# Computed Debye temperature and longitudinal speed of sound of crystals that contain lead

Below you will find Debye temperature and longitudinal speed of sound of 10 crystals that contain lead. The numbers come from PET-OMat-S calculations run in UPET. The mean atomic mass in the table is not a calculated result. It follows directly from the formula.

```
crystal	structure	elastic Debye temperature (K)	mean atomic mass (u)	longitudinal speed of sound (km/s)
CsPbI2Cl	Pmmm	88.0	125.87	2.08
Si3PbC4	P3m1	659.2	42.44	7.57
Pb6Te3Se2S	C2/m	167.4	151.33	3.00
Pd5Pb3	Pbam	131.5	144.21	2.73
SnPbTeS	P4/mmm	193.3	121.39	3.36
LaSn2Pb	P4/mmm	170.2	145.88	3.05
PbBi	rock salt	121.4	208.09	2.51
GePbCl4	R-3m	141.1	70.27	3.36
ZrGe5Pb4	I-4	95.2	128.32	2.67
Zn2Pb3Se2S3	Cm	153.7	100.65	2.81
```

Si3PbC4 comes out on top for longitudinal speed of sound with 7.57 km/s, while CsPbI2Cl sits at the bottom with 2.08 km/s. Sorting by longitudinal speed of sound mostly sorts by Debye temperature as well: crystals with a higher longitudinal speed of sound generally show a higher Debye temperature. GePbCl4 goes against this: its longitudinal speed of sound is higher than that of Pb6Te3Se2S (3.36 km/s against 3.00 km/s), yet its Debye temperature is lower (141.1 K against 167.4 K).